The minimum direct gap and volume per atom of 18 crystals that contain selenium are shown below. They were computed with CP2K 2026.2 at the LDA level. The column for mean atomic mass is taken from the formula of each crystal. It is not a calculated result.

| crystal | structure | mean atomic mass (u) | minimum direct gap (eV) | volume per atom (Å³) |
|---|---|---|---|---|
| MgZnSeS | R3m | 50 | 1.77 | 22.154 |
| CaMg3Se4 | Cm | 54 | 2.30 | 27.774 |
| Mg3ZnSe4 | R-3m | 57 | 1.00 | 19.601 |
| MgSe2 | Pa-3 | 61 | 1.68 | 21.901 |
| Zn2Cd2SeS3 | P3m1 | 66 | 0.57 | 22.137 |
| Mg3Te2Se | C2/m | 68 | 0.29 | 23.953 |
| Mg3Te2Se | P3m1 | 68 | 1.61 | 30.557 |
| K2GaInSe4 | I-42m | 72 | 1.94 | 25.386 |
| MgCdSe2 | P6_3mc | 74 | 1.15 | 26.742 |
| Zn2CdSe3 | Imm2 | 80 | 0.82 | 23.560 |
| GaInSe2 | P3m1 | 86 | 0.26 | 25.862 |
| Y2CdSe4 | P3m1 | 87 | 0.43 | 31.637 |
| Zn4Te3Se | P-4m2 | 90 | 1.13 | 25.904 |
| Y2TeSe2 | I-4m2 | 93 | 0.41 | 31.872 |
| In4TeSe2S | R3m | 97 | 0.18 | 28.744 |
| ZnCd3Te2Se2 | Cm | 102 | 0.40 | 28.760 |
| In4Te2SeS | Pm | 103 | 0.23 | 30.532 |
| GeBi2Te2Se2 | R3m | 129 | 0.21 | 28.229 |

The minimum direct gap of CaMg3Se4 is 2.30 eV. This is the largest value in the table. The minimum direct gap of In4TeSe2S is the smallest, at 0.18 eV. Crystals with a higher mean atomic mass mostly have a smaller minimum direct gap. The tendency does not hold for Zn4Te3Se and Mg3Te2Se (C2/m). The mean atomic mass of Zn4Te3Se is higher: 90 u against 68 u. But its minimum direct gap is larger: 1.13 eV against 0.29 eV. The mean atomic mass of K2GaInSe4, 72 u, is higher than the 57 u of Mg3ZnSe4. Even so, the minimum direct gap of K2GaInSe4 is larger, at 1.94 eV compared with 1.00 eV for Mg3ZnSe4. This is also an exception. Averaged over the 7 crystals that contain magnesium, the minimum direct gap is 1.40 eV. Averaged over the others, it is 0.60 eV. The calculations say nothing about whether every crystal here can be made. Some have so far been described only on paper.